## Crystals of two elements and their net spin moment per atom and density of states near the Fermi level

Each row of the table is one of 6 crystals of two elements. The columns give the net spin moment per atom and density of states near the Fermi level from PBEsol+U calculations. ABINIT 10.8.3 was used for all of them. Before these calculations, all structures had been relaxed with PBEsol.

| crystal | structure | net moment per atom (μB) | DOS within 0.2 eV of the Fermi level (states/eV per atom) |
|---|---|---|---|
| GdCd | CsCl type | 3.9 | 1.7 |
| GdAg | CsCl type | 3.8 | 1.0 |
| EuSe | rock salt | 3.5 | 0.1 |
| EuO | rock salt | 3.5 | 0.3 |
| GdN | rock salt | 3.5 | 0.0 |
| EuB6 | Pm-3m | 1.0 | 0.1 |

Of all crystals in the table, GdCd has the highest density of states near the Fermi level, at 1.7 states/eV per atom. The lowest density of states near the Fermi level belongs to GdN, at 0.0 states/eV per atom. Crystals with a higher density of states near the Fermi level mostly have a larger net spin moment per atom as well. This is a tendency, not a strict rule. One exception is EuB6 against GdN. EuB6 has the higher density of states near the Fermi level (0.1 states/eV per atom against 0.0 states/eV per atom). Yet its net spin moment per atom is smaller: 1.0 μB against 3.5 μB.